We collect here the density, minimum direct gap and volume per atom of 16 crystals that contain chlorine. PBEsol calculations in GPAW provide every value.

```
crystal              density (g/cm³)  minimum direct gap (eV)  volume per atom (Å³)
LaBi2ClO4 (P4/mmm)               7.8                     1.51                  17.4
YBi2ClO4 (P4/mmm)                7.7                     1.55                  16.3
TlCl (CsCl type)                 7.5                     1.72                  26.5
TlCl (rock salt)                 6.3                     2.01                  31.5
In2BrCl (Amm2)                   5.0                     1.03                  28.7
CsAgCl2 (P-3m1)                  4.6                     2.58                  28.1
ZrPCl (P-4m2)                    4.2                     0.65                  20.7
Ca6Bi3Br2Cl (P31m)               4.1                     1.06                  35.5
Ca2ZnCl2O2 (I4/mmm)              3.7                     3.07                  16.0
KAs4ClO6 (P6/mmm)                3.6                     3.32                  17.8
Cs2NaAlCl6 (Fm-3m)               3.3                     4.08                  26.5
Ca6As3Br2Cl (P31m)               3.0                     1.76                  30.3
NaCaLaCl6 (P312)                 2.7                     4.59                  28.0
K2LiSbCl6 (Fm-3m)                2.6                     3.29                  26.7
K3Br2Cl (P-6m2)                  2.6                     4.38                  33.4
RbK2Cl3 (Immm)                   2.4                     5.04                  31.7
```

A higher density usually goes with a smaller minimum direct gap, although the trend is not strict. One exception involves YBi2ClO4 and ZrPCl. Although YBi2ClO4 has the higher density, with 7.7 g/cm³ against 4.2 g/cm³, its minimum direct gap of 1.55 eV is larger than that of ZrPCl, 0.65 eV. Averaged over the 4 crystals that contain potassium, the minimum direct gap comes to 4.01 eV, compared with 2.13 eV for the rest.